Crystals of three elements compared by densities of states near the Fermi level

For 8 crystals of three elements we calculated the densities of states near the Fermi level with rSCAN, running GPAW 26.7.0, and the results are summarised below. The geometries used here come from an earlier relaxation with rev-vdW-DF2. Note on the columns: the mean atomic mass is taken from the formula, not calculated.

| crystal | structure | mean atomic mass (u) | DOS within 0.2 eV of the Fermi level (states/eV per atom) |
|---|---|---|---|
| GePbAs2 | R3m | 107.4 | 0.10 |
| ZrSiC2 | P-6m2 | 35.8 | 0.15 |
| Ti3Te2Se4 | P-3m1 | 79.4 | 0.33 |
| HfVSe4 | C2/m | 90.9 | 0.33 |
| MoSbS3 | P3m1 | 62.8 | 0.44 |
| CuWSe4 | P2/m | 93.9 | 0.44 |
| WAsBr | P-6m2 | 112.9 | 0.70 |
| NbPI | P-6m2 | 83.6 | 0.88 |

NbPI has the highest density of states near the Fermi level in the table (0.88 states/eV per atom), and GePbAs2 the lowest density of states near the Fermi level (0.10 states/eV per atom). The values give no clear sign that mean atomic mass and density of states near the Fermi level are connected in this set.